# Values of change in volume per atom, density of states near the Fermi level and distance to the site's neighbours in point defects in crystals that contain niobium

The table below lists the change in volume per atom, density of states near the Fermi level and distance to the site's neighbours of 10 point defects in crystals that contain niobium, all calculated with PBEsol in VASP.

```
crystal,crystal structure,defect,change in volume (%),DOS within 0.4 eV of the Fermi level (states/eV per atom),mean distance to neighbours (Å)
Nb3Ga,Pm-3n,25% Al,0.273,1.3,2.8669
BaSrNb2O6,P4/mmm,8.33% N,0.132,0.2,1.9800
Ti2NbN3,I4/mmm,"Ta-doped, cell of 30 atoms",0.062,0.4,2.1173
TaNbN,P3m1,"Bi-doped, cell of 27 atoms",2.149,0.5,2.5551
NbC,I4/mmm,"6.25% S, +1.6% biaxial strain in the (001) plane",1.389,0.3,2.4602
Nb3Sn,Pm-3n,"Al-doped, cell of 32 atoms",-0.748,1.2,2.8664
NbRh3,Cu3Au type,4.17% Pd,0.207,0.6,2.7332
Ti3Nb2N5,C2/m,"O-doped, cell of 30 atoms",0.394,0.4,2.2555
TaNb2N3,P2_1/m,16.7% F,7.231,0.4,2.4611
TaNbN2,P-6m2,6.25% F,0.979,0.2,2.2912
```

The distance to the site's neighbours is largest for Nb3Ga with 25% Al (2.8669 Å) and smallest for BaSrNb2O6 with 8.33% N (1.9800 Å). Crystals with a larger distance to the site's neighbours mostly show a higher density of states near the Fermi level too, although not every pair need follow this. One exception is given by NbC with 6.25% S and Ta-doped Ti2NbN3: the distance to the site's neighbours is larger for NbC with 6.25% S (2.4602 Å) than for Ta-doped Ti2NbN3 (2.1173 Å), while the density of states near the Fermi level is lower for NbC with 6.25% S (0.3 states/eV per atom) than for Ta-doped Ti2NbN3 (0.4 states/eV per atom).